Crystals of space group Imm2 that contain oxygen: mean nearest-neighbour distance and maximum atomic spin moment

For 9 crystals of space group Imm2 that contain oxygen, we calculated mean nearest-neighbour distance and maximum atomic spin moment with PBEsol in VASP. The results are in the table.

```
crystal	mean nearest-neighbour distance (Å)	max. spin moment of an atom (μB)
TaNbFe2O8	1.944	4.001
Zn2CoO3	1.952	2.375
ZnFe2Co3O8	1.906	2.222
Mg2Cu3O5	1.953	0.546
Zn4CuO5	1.957	0.526
CrReW2O12	1.785	0.355
HfAl2Cu2SnO8	1.959	0.167
HfGa2Cu2SnO8	2.003	0.166
HfIn2Cu2SnO8	2.044	0.147
```

The mean nearest-neighbour distance and the maximum atomic spin moment mostly run against each other: a larger mean nearest-neighbour distance usually means a smaller maximum atomic spin moment. Zn2CoO3 and CrReW2O12 break the trend. With 1.952 Å, the mean nearest-neighbour distance of Zn2CoO3 is larger than the 1.785 Å of CrReW2O12. The maximum atomic spin moment of Zn2CoO3 is larger, though: 2.375 μB against 0.355 μB. Of the crystals, 5 contain copper. Their mean maximum atomic spin moment is 0.310 μB, against 2.238 μB for the others. Compare TaNbFe2O8 and Zn2CoO3. Their mean nearest-neighbour distance is almost the same, 1.944 Å and 1.952 Å, but the maximum atomic spin moment differs: 4.001 μB against 2.375 μB.